## Defect formation energy and maximum shift of a host atom calculated for point defects in crystals that contain aluminium

The table below gives the defect formation energy and maximum shift of a host atom of 18 point defects in crystals that contain aluminium. All values were obtained from PBE calculations carried out in the unnamed code.

| crystal | crystal structure | defect | defect formation energy (eV) | max. shift of a host atom (Å) |
|---|---|---|---|---|
| Mg2Al3InO8 | Cm | O vacancy (site 6 of 8), cell of 55 atoms | 4.9 | 0.678 |
| TiAlNi2 | Heusler | Al-on-Ni antisite, cell of 32 atoms | 0.9 | 0.084 |
| Nb6AlSiC4 | P-6m2 | Al vacancy, cell of 47 atoms | 2.8 | 0.072 |
| AlIn2AsP2 | P3m1 | P-on-In antisite (next to 3 As and 1 P), cell of 24 atoms | 1.8 | 0.113 |
| Al3As2P | Imm2 | Al vacancy (next to 2 As and 2 P), cell of 29 atoms | 4.6 | 0.096 |
| Al5Sb2As2P | Cm | As-on-Al antisite (next to 3 As and 1 Sb), cell of 30 atoms | 1.9 | 0.155 |
| Sr6AlGaN6 | P-6 | H interstitial, cell of 29 atoms | 0.0 | 0.331 |
| Al2RuB6 | R-3m | B vacancy, cell of 35 atoms | 0.0 | 0.635 |
| Zn3Al5Au4 | P-42m | Al vacancy (site 1 of 4), cell of 23 atoms | 1.4 | 0.051 |
| Mg3AlGaO6 | R3m | O vacancy (site 3 of 6), cell of 43 atoms | 5.7 | 0.130 |
| AlGa3P4 | P-4m2 | Al vacancy, cell of 31 atoms | 4.6 | 0.060 |
| Al2GaIn3P6 | P-4m2 | Al interstitial, cell of 25 atoms | 3.1 | 0.444 |
| Al3InSb2P2 | Cm | P-on-Sb antisite (next to 4 Al), cell of 32 atoms | -0.6 | 0.234 |
| Al2CoNi | P4/mmm | Ni vacancy, cell of 31 atoms | 1.1 | 0.051 |
| Al4Bi2O9 | Pbam | O vacancy (site 3 of 4), cell of 29 atoms | 4.7 | 0.421 |
| Al3In3Sb2AsP3 | Pmm2 | Al vacancy (next to 3 P and 1 Sb), cell of 47 atoms | 1.8 | 2.201 |
| Al3GaIn4Se12 | R3 | Ga-on-In antisite (site 2 of 4), cell of 40 atoms | 0.2 | 0.128 |
| Al3GaO6 | Cm | O vacancy (site 5 of 6), cell of 39 atoms | 6.4 | 0.201 |

The highest defect formation energy in the table is that of the O vacancy in Al3GaO6 (6.4 eV), and the lowest is that of the P-on-Sb antisite in Al3InSb2P2 (-0.6 eV). We find no evident correlation between the maximum shift of a host atom and the defect formation energy across these crystals. The 4 crystals that contain oxygen have a mean defect formation energy of 5.4 eV, compared with 1.7 eV for the remainder. The O vacancy in Mg3AlGaO6 and the Ga-on-In antisite in Al3GaIn4Se12 are almost indistinguishable in maximum shift of a host atom (0.130 Å against 0.128 Å), yet their defect formation energy differs substantially, being 5.7 eV for the O vacancy in Mg3AlGaO6 and 0.2 eV for the Ga-on-In antisite in Al3GaIn4Se12.